For 10 indium-doped crystals that contain silicon, the maximum gap near the Fermi level and distance to the site's neighbours below were computed with PBE using VASP.

| crystal | crystal structure | defect | max. gap near the Fermi level (eV) | mean distance to neighbours (Å) |
|---|---|---|---|---|
| TiSi2O6 | C222 | In-doped, cell of 36 atoms | 3.821 | 2.0300 |
| Si2GeN4 | Cc | In-doped, cell of 28 atoms | 2.990 | 2.0741 |
| LiSi2N3 | Cmc2_1 | In-doped, cell of 36 atoms | 4.210 | 2.0813 |
| YNbSi2O8 | I-4 | In-doped, cell of 24 atoms | 2.310 | 2.1051 |
| ZnSiN2 | P3m1 | In-doped, cell of 36 atoms | 0.468 | 2.1061 |
| SiGe3O8 | P2 | In-doped, cell of 24 atoms | 1.862 | 2.1214 |
| SiC | P6_3mc | In-doped, cell of 32 atoms | 1.677 | 2.1321 |
| SiGeSn2O8 | Pmmm | In-doped, cell of 48 atoms | 1.173 | 2.1370 |
| Y3SiBrN4 | P-43m | In-doped, cell of 36 atoms | 1.568 | 2.5187 |
| Si | diamond | In-doped, cell of 32 atoms | 0.456 | 2.5497 |

The maximum gap near the Fermi level is largest for In-doped LiSi2N3, at 4.210 eV, and smallest for In-doped Si, at 0.456 eV. Where the maximum gap near the Fermi level is larger, the distance to the site's neighbours tends to be smaller. The trend fails for In-doped SiC against In-doped ZnSiN2. With the larger maximum gap near the Fermi level (1.677 eV against 0.468 eV), In-doped SiC has the larger distance to the site's neighbours (2.1321 Å against 2.1061 Å).